I ran PBE calculations in VASP for 12 crystals that contain cobalt. The table gives the resulting density, mean nearest-neighbour distance, formation energy and net spin moment per atom for each of them.

| crystal | density (g/cm³) | mean nearest-neighbour distance (Å) | formation energy (eV/atom) | net moment per atom (μB) |
|---|---|---|---|---|
| CoCuAg (P3m1) | 9.28 | 2.58 | 0.28 | 0.0 |
| Fe2CoPt (R3m) | 11.73 | 2.51 | 0.02 | 1.9 |
| Co3Ir (P-6m2) | 12.64 | 2.50 | 0.06 | 1.3 |
| Fe4CoNi2Pt (P4/mmm) | 10.07 | 2.50 | 0.00 | 1.8 |
| LuCo4Ni (P-6m2) | 9.70 | 2.48 | −0.16 | 1.0 |
| FeCoNi2 (P4/mmm) | 8.71 | 2.48 | −0.06 | 1.4 |
| Co7W (Pmm2) | 10.84 | 2.47 | 0.06 | 1.1 |
| SrCo2AsP (P4/mmm) | 5.91 | 2.44 | −0.73 | 0.2 |
| MgCdCo2O4 (P3m1) | 5.06 | 2.01 | −1.21 | 0.8 |
| InCoF4 (P-43m) | 3.89 | 1.97 | −1.77 | 0.4 |
| CdCoO3 (R-3) | 6.45 | 1.95 | −0.95 | 0.2 |
| Li4CoCuO4 (P2/m) | 3.72 | 1.94 | −1.40 | 0.2 |

The mean nearest-neighbour distance ranges from 1.94 Å for Li4CoCuO4 up to 2.58 Å for CoCuAg. As a rule, where the mean nearest-neighbour distance is larger, the formation energy is higher too.

Among the exceptions I count Fe4CoNi2Pt and Co7W. Here the crystal with the larger mean nearest-neighbour distance, Fe4CoNi2Pt (2.50 Å against 2.47 Å), has the lower formation energy (0.00 eV/atom against 0.06 eV/atom). I find InCoF4 and CdCoO3 nearly matched in mean nearest-neighbour distance (1.97 Å, 1.95 Å), while their formation energy values (−1.77 eV/atom, −0.95 eV/atom) are clearly different.